On the work function and surface energy of films with (0001) faces

We consider here 16 films with (0001) faces, whose work function and surface energy were computed with PBEsol in VASP and are listed in the table that follows.

```
crystal         crystal structure    film  work function (eV)  surface energy (J/m²)
Co(0001)                 P6_3/mmc   9.9 Å                5.08                    2.5
VSi2(0001)                 P6_222   8.4 Å                4.19                    2.4
Rh(0001)                      hcp  13.2 Å                5.36                    2.4
Ni(0001)                      hcp   8.0 Å                5.25                    2.2
Ti3Al(0001)              P6_3/mmc   9.2 Å                4.33                    2.2
Ti(0001)                      hcp  13.7 Å                4.51                    2.2
Cu(0001)                      hcp   6.2 Å                4.85                    1.6
ScZn3(0001)              P6_3/mmc   4.3 Å                4.36                    1.3
NaMo3Se3(0001)             P6_3/m  11.2 Å                4.59                    1.1
Mg3Au(0001)              P6_3/mmc   8.5 Å                3.32                    0.9
TlMo3Te3(0001)             P6_3/m  11.4 Å                4.58                    0.9
La(0001)                 P6_3/mmc  14.7 Å                3.27                    0.8
ZnAlGa(0001)                 R-3m   6.9 Å                4.24                    0.7
Li3Ag(0001)              P6_3/mmc  11.6 Å                3.48                    0.7
Mg(0001)                      hcp  12.8 Å                3.75                    0.6
Pb(0001)                      hcp  11.9 Å                3.80                    0.3
```

Taken as a whole, the table shows the work function increasing with the surface energy, albeit not in every case. The tendency does not hold for VSi2(0001) and NaMo3Se3(0001). Although the surface energy of VSi2(0001) is higher (2.4 J/m² as against 1.1 J/m²), its work function of 4.19 eV is smaller than the 4.59 eV of NaMo3Se3(0001). Likewise, La(0001) has a higher surface energy than Pb(0001) (0.8 J/m² and 0.3 J/m² respectively), but the work function of La(0001), at 3.27 eV, is smaller than that of Pb(0001), at 3.80 eV. Of the crystals in the table, Co(0001) has the highest surface energy, at 2.5 J/m², and Pb(0001) the lowest, at 0.3 J/m².